The Fermi velocity and density of states near the Fermi level of 13 crystals that contain bismuth were calculated with PBEsol, using GPAW, and are given in the table. The input structures are PBE relaxed structures. Mean atomic mass is taken from the formula alone.

\begin{tabular}{lrrr}
\hline
crystal & mean atomic mass (u) & mean Fermi velocity (×10⁵ m/s) & DOS within 0.2 eV of the Fermi level (states/eV per atom) \\
\hline
PdBi2 (I4/mmm) & 174.79 & 8.48 & 0.42 \\
BiTe (rock salt) & 168.29 & 11.62 & 0.82 \\
SnBi (R-3m) & 163.84 & 11.47 & 0.61 \\
SnBi (I-4m2) & 163.84 & 10.53 & 0.54 \\
InBi (P4/nmm) & 161.90 & 6.47 & 0.29 \\
PdPtBiSb (P3m1) & 158.06 & 7.02 & 0.55 \\
YBi (rock salt) & 148.94 & 7.02 & 0.15 \\
NbMnBi2 (P-3m1) & 141.45 & 2.76 & 0.55 \\
MnBi (NiAs type) & 131.96 & 5.28 & 0.49 \\
ScBi (rock salt) & 126.97 & 6.05 & 0.20 \\
InNi2Bi (Immm) & 110.30 & 5.23 & 0.65 \\
Ga2BiP (R3m) & 94.85 & 4.52 & 0.17 \\
AlGaBiN (Pmm2) & 79.92 & 6.44 & 0.40 \\
\hline
\end{tabular}

Crystals with a higher mean atomic mass mostly have a higher Fermi velocity, with some exceptions. Compare NbMnBi2 and AlGaBiN. NbMnBi2 has a higher mean atomic mass (141.45 u vs 79.92 u), but its Fermi velocity is lower: 2.76 ×10⁵ m/s vs 6.44 ×10⁵ m/s. Of all entries, BiTe has the highest Fermi velocity, 11.62 ×10⁵ m/s, and NbMnBi2 the lowest Fermi velocity, 2.76 ×10⁵ m/s.